### Band gaps for a set of crystals that contain tantalum

We calculated the band gaps for 9 crystals that contain tantalum using HSE06 in the unnamed code, and the results are gathered in the table. The crystal structures were relaxed beforehand with PBEsol, a different method from the one used for the values here. The mean atomic mass is not a calculated result. It follows directly from the chemical formula.

| crystal | mean atomic mass (u) | band gap (eV) |
|---|---|---|
| LaScTa2O8 (Cm) | 56.15 | 4.98 |
| Ta2NbVO10 (Pm) | 47.55 | 2.79 |
| ScTaO4 (Pnc2) | 48.32 | 5.23 |
| Ta3W2N5 (P-6m2) | 98.06 | 0.00 |
| Ta2S5 (Cmmm) | 74.60 | 0.00 |
| TaNbO5 (P2/m) | 50.55 | 4.10 |
| Ta2Se5 (Cmmm) | 108.11 | 0.00 |
| KTaO3 (cubic perovskite) | 53.61 | 3.58 |
| BaTaO3 (cubic perovskite) | 73.26 | 0.00 |

A similar mean atomic mass does not guarantee a similar band gap. Compare Ta2NbVO10 (47.55 u, 2.79 eV) with ScTaO4 (48.32 u, 5.23 eV). There is a general tendency for a higher mean atomic mass to go with a smaller band gap. Do not expect it to hold for every pair.

There are exceptions, LaScTa2O8 among them. Its mean atomic mass (56.15 u) is higher than that of Ta2NbVO10 (47.55 u), while its band gap (4.98 eV) is larger than that of Ta2NbVO10 (2.79 eV). A mean band gap of 3.45 eV is found for the 6 crystals that contain oxygen, against 0.00 eV for the remaining ones.